Here are calculated values for 11 crystals that contain molybdenum, covering band gaps, obtained with PBEsol using FLEUR MaX-R8.1. These calculations start from structures that had already been relaxed with PBE+D3(BJ). The mean atomic mass given in the table is derived from the formula alone.

| crystal | structure | mean atomic mass (u) | band gap (eV) |
|---|---|---|---|
| WMoTe2S2 | P3m1 | 99.85 | 0.376 |
| Mo2TeSe2S | P3m1 | 84.92 | 0.433 |
| NbMoSe3S | P3m1 | 76.30 | 0.000 |
| ReMoSeS3 | P3m1 | 76.22 | 0.000 |
| WMoSeS3 | Cm | 75.82 | 0.785 |
| WMoSeS3 | P3m1 | 75.82 | 0.676 |
| MoSeS | Cm | 68.99 | 0.636 |
| WMoS4 | P-6m2 | 68.01 | 0.755 |
| WMoS4 | P-3m1 | 68.01 | 0.734 |
| WMoO4 | Cm | 57.30 | 0.794 |
| MoS2 | R3m | 53.36 | 0.706 |

The mean atomic mass and the band gap broadly run against each other here: where the first is higher, the second is usually smaller. One pair that goes against the trend is WMoSeS3 (Cm) and MoS2. The mean atomic mass is 75.82 u for WMoSeS3 (Cm) and 53.36 u for MoS2, while the band gap is 0.785 eV and 0.706 eV, so the band gap of WMoSeS3 (Cm) is larger despite its higher mean atomic mass. For NbMoSe3S and WMoSeS3 (Cm) the mean atomic mass is practically the same (76.30 u and 75.82 u), whereas the band gap comes out at 0.000 eV and 0.785 eV respectively.